18 crystals of space group Pm-3m were calculated with PBEsol in Quantum ESPRESSO 7.5. The table gives their formation energy, density and volume per atom. The column of mean atomic mass was taken from the formulas, not computed.

| crystal | mean atomic mass (u) | formation energy (eV/atom) | density (g/cm³) | volume per atom (Å³) |
|---|---|---|---|---|
| Ba3CdF8 | 56.4 | -3.4085 | 5.271 | 17.755 |
| Hf3NbO8 | 63.0 | -3.2719 | 9.974 | 10.494 |
| Na3AgF4 | 31.6 | -2.2193 | 3.912 | 13.414 |
| Sc3AlN4 | 27.2 | -1.8078 | 4.279 | 10.568 |
| CsNa3Cl4 | 43.0 | -1.7394 | 2.430 | 29.358 |
| Zr3HfCN3 | 63.3 | -1.7390 | 8.825 | 11.906 |
| La4P3Se | 90.9 | -1.7274 | 5.636 | 26.791 |
| Y3TiN4 | 46.3 | -1.7260 | 5.892 | 13.057 |
| LaY3N4 | 57.7 | -1.6900 | 6.256 | 15.317 |
| Mg3NCl3 | 27.6 | -1.2781 | 2.776 | 16.514 |
| Ca3BiN | 68.6 | -1.1285 | 5.018 | 22.715 |
| Sc4BiSb3 | 94.3 | -0.9214 | 6.293 | 24.871 |
| SrPb3Se4 | 128.1 | -0.9190 | 7.397 | 28.764 |
| Al3InN4 | 31.5 | -0.7640 | 5.445 | 9.599 |
| MgZn3Se4 | 67.0 | -0.6059 | 5.941 | 18.737 |
| Hg3NF3 | 96.1 | -0.5384 | 10.171 | 15.691 |
| Na4H3I | 27.7 | -0.3063 | 2.068 | 22.276 |
| Ti3InGe | 66.2 | 0.1270 | 5.433 | 20.235 |

As a rule, the entries with higher densities also show higher mean atomic masses. Hf3NbO8 and La4P3Se go against this: Hf3NbO8 has the higher density (9.974 g/cm³ against 5.636 g/cm³), yet its mean atomic mass is lower, 63.0 u against 90.9 u. The lower density of La4P3Se comes from the room its atoms take up. Its volume per atom is 26.791 Å³, compared with 10.494 Å³ for Hf3NbO8, and this more than offsets the heavier atoms. Averaged over the 3 crystals that contain sodium, the density is 2.803 g/cm³. The remaining entries average 6.307 g/cm³. Of all entries, Hg3NF3 reaches the highest density (10.171 g/cm³), while Na4H3I has the lowest (2.068 g/cm³).